### Point defects in crystals that contain niobium compared by density of states near the Fermi level and change in volume per atom

For 7 point defects in crystals that contain niobium, the density of states near the Fermi level and change in volume per atom were computed with PBE, using CP2K. The results are given in the table.

| crystal | crystal structure | defect | DOS within 0.4 eV of the Fermi level (states/eV per atom) | change in volume (%) |
|---|---|---|---|---|
| NbC | I4/mmm | 6.25% S, +1.6% biaxial strain in the (001) plane | 0.337 | 1.43 |
| Ta3NbN4 | Pm | 8.33% Zr | 0.319 | 1.25 |
| Ta4NbC5 | R-3m | 8.33% Hf | 0.314 | 0.64 |
| TaNb3N4 | Fmm2 | 12.5% B | 0.349 | 1.81 |
| TaNbAl6 | C2/m | 8.33% Sn | 0.256 | 3.15 |
| NbP | WC type | 25% Cr, +1.5% biaxial strain in the (0001) plane | 0.448 | −3.48 |
| Ti3NbAl2C2 | P3m1 | 12.5% Ge | 0.421 | 3.62 |

In this table there is no clear relation between the change in volume per atom and the density of states near the Fermi level.